The mean nearest-neighbour distance and density given here for 8 crystals with the bcc structure are computed values. They come from vdW-DF-cx calculations carried out with SIESTA.

| crystal | mean nearest-neighbour distance (Å) | density (g/cm³) |
|---|---|---|
| Ti | 2.794 | 4.733 |
| Cd | 3.043 | 8.609 |
| Nb | 2.842 | 8.735 |
| Cu | 2.461 | 9.195 |
| Ag | 2.814 | 10.447 |
| Ta | 2.849 | 16.877 |
| Au | 2.833 | 18.678 |
| W | 2.743 | 19.217 |

Within this set, the density does not follow the mean nearest-neighbour distance in any evident way. Nb and Au have nearly the same mean nearest-neighbour distance, at 2.842 Å and 2.833 Å. Their densities differ clearly, at 8.735 g/cm³ and 18.678 g/cm³.